**Results for crystals that contain tin: mean nearest-neighbour distance and density**

Below, the mean nearest-neighbour distance and density are listed for 8 crystals that contain tin. These values were obtained from calculations with optB86b-vdW in VASP. Unlike the other columns, the mean atomic mass follows from the formula and not from the calculations.

| crystal | mean atomic mass (u) | mean nearest-neighbour distance (Å) | density (g/cm³) |
|---|---|---|---|
| TiSnSe3S (Cm) | 72.6 | 2.552 | 5.06 |
| Si2GeSnN4 (I-4) | 37.9 | 1.936 | 4.95 |
| Na2MgSn (P6_3/mmc) | 47.2 | 3.096 | 2.86 |
| Cr3Sn (P6_3/mmc) | 68.7 | 2.455 | 8.11 |
| CuSn2 (I4/mcm) | 100.3 | 2.847 | 7.92 |
| Si2Sn (antifluorite) | 58.3 | 2.839 | 4.12 |
| Ge2Sn (P-3m1) | 88.0 | 2.556 | 5.35 |
| Si5Sn3 (Pm) | 62.1 | 2.445 | 4.07 |

The highest density in the table is found for Cr3Sn (8.11 g/cm³), and the lowest for Na2MgSn (2.86 g/cm³). Where the density is higher, the mean atomic mass is mostly higher too. An exception is seen with Si2GeSnN4 and Si5Sn3: Si2GeSnN4 has the higher density (4.95 g/cm³ against 4.07 g/cm³), yet its mean atomic mass (37.9 u) is lower than that of Si5Sn3 (62.1 u). The heavier atoms of Si5Sn3 would by themselves give a higher density. This is outweighed, however, by a volume per atom of 25.3 Å³, against 12.7 Å³ for Si2GeSnN4, and since density is mean atomic mass divided by volume per atom, Si5Sn3 ends up the less dense of the two. A further exception is found for Cr3Sn and Ge2Sn: Cr3Sn has the higher density (8.11 g/cm³ against 5.35 g/cm³), yet its mean atomic mass is lower than that of Ge2Sn (68.7 u against 88.0 u). That Ge2Sn is less dense than Cr3Sn, despite its heavier atoms, follows from the room they take up: 27.3 Å³ per atom, compared with 14.1 Å³. Density equals mean atomic mass divided by volume per atom, and the difference in volume is the larger effect here.